Lattice parameter a and lattice parameter b calculated for crystals of space group Pmn2_1 that contain carbon

The table below lists the lattice parameter a and lattice parameter b of 6 crystals of space group Pmn2_1 that contain carbon. All values were calculated with LDA in the unnamed plane-wave code.

| crystal | a (Å) | b (Å) |
|---|---|---|
| HfWCN | 2.93 | 5.715 |
| RuWCN | 2.87 | 5.672 |
| TaWCN | 2.90 | 5.664 |
| NbWCN | 2.90 | 5.657 |
| VWCN | 2.81 | 5.441 |
| ZrHfC | 3.32 | 5.377 |

The lattice parameter b and the lattice parameter a did not appear to be related in any clear way. ZrHfC came out with the largest lattice parameter a, 3.32 Å, and VWCN with the smallest lattice parameter a, 2.81 Å.

These calculations did not show whether all of these crystals can actually be made, and some of them exist only on paper.